**Computed distance to the site's neighbours and change in volume per atom in aluminium-doped crystals**

The table below lists the distance to the site's neighbours and change in volume per atom of 7 aluminium-doped crystals. I calculated all values with PBEsol in the unnamed code.

| crystal | crystal structure | defect | mean distance to neighbours (Å) | change in volume (%) |
|---|---|---|---|---|
| ZnS | R3m | Al-doped, cell of 40 atoms | 2.289 | 0.63 |
| BaSi2 | P4_332 | Al-doped, cell of 48 atoms | 2.486 | 0.59 |
| Ge3N4 | P31c | Al-doped, cell of 28 atoms | 1.855 | 0.32 |
| Sc6InCd | P-6m2 | Al-doped, cell of 48 atoms | 3.101 | -0.50 |
| HgSe | zinc blende | Al-doped, cell of 32 atoms | 2.440 | -0.57 |
| AgSn2 | fluorite | Al-doped, cell of 24 atoms | 2.767 | -1.55 |
| CdO | P4_2/mnm | Al-doped, cell of 32 atoms | 1.805 | -2.80 |

Change in volume per atom does not follow distance to the site's neighbours here in any way I can make out. The change in volume per atom ranges from -2.80 % for Al-doped CdO up to 0.63 % for Al-doped ZnS.